This table collects calculated values for 15 point defects in crystals that contain silicon. The properties shown are density of states near the Fermi level and maximum shift of a host atom, and every value comes from PBE calculations in VASP 6.6.1.

\begin{tabular}{lrrrr}
\hline
crystal & crystal structure & defect & DOS within 0.4 eV of the Fermi level (states/eV per atom) & max. shift of a host atom (Å) \\
\hline
Ta3Si4Ge2 & C2 & Ge-on-Si antisite (next to 2 Ge, 7 Si and 5 Ta), cell of 27 atoms & 0.313 & 0.0 \\
Si3C2 & R-3m & F interstitial, cell of 41 atoms & 0.103 & 0.1 \\
CoNiSi4 & R-3m & Ni vacancy, cell of 23 atoms & 0.281 & 0.1 \\
Ti2SiGe & Pmmm & Ge vacancy, cell of 31 atoms & 0.752 & 0.1 \\
TiSi & Cmmm & Ti vacancy, cell of 31 atoms & 0.671 & 0.1 \\
Ti4Si3Ge & Fmmm & Ti vacancy (site 1 of 2), cell of 31 atoms & 0.682 & 0.2 \\
Ni2RuMo3Si3 & P3m1 & Ru-on-Ni antisite (next to 5 Mo and 3 Si), cell of 36 atoms & 0.458 & 0.2 \\
ZrTaNb2Si8 & C222 & Nb vacancy, cell of 35 atoms & 0.303 & 0.2 \\
Ta5Si3 & I4/mcm & Ta vacancy (11-fold site), cell of 31 atoms & 0.357 & 0.2 \\
NbWMoSi6 & Fmm2 & B interstitial, cell of 28 atoms & 0.187 & 0.3 \\
Si4Ge3Sn & P3m1 & Ge vacancy (next to 4 Ge), cell of 31 atoms & 0.162 & 0.3 \\
PtSi & Pnma & Pt interstitial, cell of 33 atoms & 0.243 & 0.4 \\
MoSiC2 & P6\_3mc & Cu interstitial, cell of 33 atoms & 0.428 & 0.8 \\
TiTaSi2 & R-3m & Ti interstitial, cell of 29 atoms & 0.628 & 1.1 \\
CoSi2 & fluorite & Si interstitial, cell of 25 atoms & 0.225 & 1.9 \\
\hline
\end{tabular}

In this table, the density of states near the Fermi level and the maximum shift of a host atom do not seem to be related in any clear way. The crystal with the highest density of states near the Fermi level is the Ge vacancy in Ti2SiGe (0.752 states/eV per atom), and the one with the lowest density of states near the Fermi level is the F interstitial in Si3C2 (0.103 states/eV per atom).